### Calculated defect formation energy, outward shift of the neighbours, maximum shift of a host atom and maximum gap near the Fermi level of point defects in crystals that contain tin

The table lists 9 point defects in crystals that contain tin with their defect formation energy, outward shift of the neighbours, maximum shift of a host atom and maximum gap near the Fermi level. All values were calculated with rev-vdW-DF2 in VASP 6.6.1.

```
crystal      crystal structure                                                defect  defect formation energy (eV)  mean outward shift of neighbours (Å)  max. shift of a host atom (Å)  max. gap near the Fermi level (eV)
GeSn3Se4S4               P-3m1   Sn vacancy (next to 3 S and 3 Se), cell of 35 atoms                           2.0                                 -0.24                            2.8                                0.28
GeSnTeS                    R3m                   Ge-on-Sn antisite, cell of 28 atoms                           0.5                                 -0.16                            0.2                                0.42
Ge3SnTe2Se2                R3m  Se vacancy (next to 3 Ge and 3 Sn), cell of 31 atoms                           2.4                                 -0.14                            0.2                                0.31
SnSeS                   P6_3mc                    S-on-Sn antisite, cell of 24 atoms                           2.3                                 -0.07                            0.1                                0.50
GeSnO2                  P4/nmm            O vacancy (next to 4 Sn), cell of 31 atoms                           4.1                                 -0.06                            0.1                                0.23
Ge2SnTe2Se                P3m1           Ge vacancy (next to 6 Te), cell of 23 atoms                           0.6                                 -0.04                            0.4                                0.52
SnPb4Te2S3                 R3m            Pb vacancy (site 1 of 4), cell of 29 atoms                           1.8                                  0.03                            0.5                                0.43
MgSn3O4                   Pmm2            Sn vacancy (site 1 of 2), cell of 31 atoms                           3.1                                  0.11                            0.2                                0.99
BaSnF4                  P4/nmm                          Sn vacancy, cell of 23 atoms                           2.4                                  0.14                            2.1                                3.46
```

In general, a larger maximum gap near the Fermi level goes with a larger outward shift of the neighbours. Compare the Ge-on-Sn antisite in GeSnTeS with the O vacancy in GeSnO2. The maximum gap near the Fermi level is 0.42 eV for the Ge-on-Sn antisite in GeSnTeS and 0.23 eV for the O vacancy in GeSnO2. The outward shift of the neighbours is -0.16 Å for the Ge-on-Sn antisite in GeSnTeS and -0.06 Å for the O vacancy in GeSnO2, so it is smaller for the crystal with the larger maximum gap near the Fermi level. Of the crystals in the table, 5 contain germanium. They average -0.13 Å in outward shift of the neighbours. The remaining crystals average 0.05 Å.